For 12 crystals of four elements, the minimum direct gap and effective electron mass given here were calculated with LDA, using GPAW 26.7.0. Relaxation of the crystal structures had been carried out beforehand with rev-vdW-DF2. No calculation enters the mean atomic mass, which is determined by the formula of each crystal.

| crystal | mean atomic mass (u) | minimum direct gap (eV) | electron mass (mₑ) |
|---|---|---|---|
| SiPbS2F2 (Pmn2_1) | 56.23 | 2.08 | 1.90 |
| WSiSb2O8 (Pm) | 48.62 | 1.98 | 2.37 |
| SnPbI2Br2 (Pm) | 123.25 | 1.68 | 0.39 |
| Mg2CdSnO4 (Pm) | 42.97 | 0.97 | 0.64 |
| GePbPBr (Pmn2_1) | 97.68 | 0.96 | 0.33 |
| GaAsP2S6 (P2_1) | 39.90 | 0.86 | 0.96 |
| Ge4TeSeS2 (Cm) | 70.15 | 0.84 | 0.22 |
| Ge2SbSe2I3 (Cmcm) | 100.71 | 0.82 | 0.27 |
| ScGe2SbS5 (P3m1) | 52.48 | 0.81 | 0.73 |
| In2GeBi2S7 (P-3m1) | 78.72 | 0.80 | 0.27 |
| ZnGeSeS (P-6m2) | 62.26 | 0.45 | 0.16 |
| Pb4Te2SeS (Pm) | 149.38 | 0.35 | 0.14 |

The minimum direct gap ranges from 0.35 eV for Pb4Te2SeS to 2.08 eV for SiPbS2F2. For most pairs of crystals in the table, the one with the larger effective electron mass also has the larger minimum direct gap. The tendency does not hold for GaAsP2S6 and SnPbI2Br2. With an effective electron mass of 0.96 mₑ, GaAsP2S6 exceeds SnPbI2Br2 (0.39 mₑ) in this respect, but its minimum direct gap of 0.86 eV is smaller than that of SnPbI2Br2, which is 1.68 eV.